The mean nearest-neighbour distance, Fermi velocity and density of 6 crystals of three elements were calculated with r2SCAN in VASP and are gathered in the table that follows. The mean atomic mass needs no calculation of this kind, since it is fixed by the formula of each crystal.

| crystal | mean nearest-neighbour distance (Å) | mean atomic mass (u) | mean Fermi velocity (×10⁵ m/s) | density (g/cm³) |
|---|---|---|---|---|
| LiIr2Sn (Heusler) | 2.672 | 127.52 | 10.265 | 14.4 |
| TaNbGe2 (P-6m2) | 2.548 | 104.78 | 3.883 | 8.0 |
| Cu2AgSn (P-6m2) | 2.542 | 88.42 | 9.890 | 8.3 |
| ZnSnSe2 (P4/mmm) | 2.837 | 85.51 | 8.744 | 6.2 |
| ScBP2 (P3m1) | 2.125 | 29.43 | 2.707 | 3.0 |
| TiAlN2 (R-3m) | 2.050 | 25.72 | 5.043 | 4.8 |

At 14.4 g/cm³, the density of LiIr2Sn is the highest listed, whereas that of ScBP2, at 3.0 g/cm³, is the lowest. Crystals with a higher density tend to have a higher mean atomic mass as well, though the trend is not strict.

Among the crystals that break the pattern are Cu2AgSn and TaNbGe2, where a higher density for Cu2AgSn (8.3 g/cm³ against 8.0 g/cm³) goes with a lower mean atomic mass (88.42 u against 104.78 u). Although the atoms of TaNbGe2 are heavier, it is the less dense of the two because they take up more room, with a volume per atom of 21.88 Å³ against 17.78 Å³ for Cu2AgSn. Separating out the 3 crystals that contain tin gives a mean density of 9.6 g/cm³ for that group and 5.3 g/cm³ for the remainder.